Crystals that contain antimony: band gaps

Calculations with HSEsol in VASP gave the band gaps of 11 crystals that contain antimony. The table below shows the results. The geometries come from an earlier relaxation with PBE. The mean atomic mass comes from the formula alone, not from the calculations.

\begin{tabular}{lrrr}
\hline
crystal & structure & band gap (eV) & mean atomic mass (u) \\
\hline
AlGa2SbAs2 & Imm2 & 0.946 & 73.0 \\
Al12SbAs9P2 & Pm & 1.882 & 49.2 \\
Al8Sb3As5 & Cm & 1.340 & 59.7 \\
InBSbAs & Pmm2 & 0.000 & 80.6 \\
Ge2BiSbSe5 & Cm & 0.602 & 96.8 \\
Ge2Sb2Se5 & Cm & 0.236 & 87.1 \\
Sb2Te2Se & P2\_1/m & 0.539 & 115.5 \\
CdCuSb & half-Heusler & 0.000 & 99.2 \\
Al3SbAs2 & I-4m2 & 1.811 & 58.8 \\
Al5SbAs3P & Imm2 & 1.728 & 51.2 \\
Na4TaSbAs4 & I222 & 1.710 & 69.4 \\
\hline
\end{tabular}

The mean band gap is 1.541 eV for the 5 crystals that contain aluminium. It is 0.514 eV for the rest. Crystals with a higher mean atomic mass mostly have a smaller band gap. Compare Sb2Te2Se and InBSbAs. The mean atomic mass is 115.5 u for Sb2Te2Se and 80.6 u for InBSbAs. The band gap is 0.539 eV for Sb2Te2Se and 0.000 eV for InBSbAs. So Sb2Te2Se has the higher mean atomic mass but the larger band gap.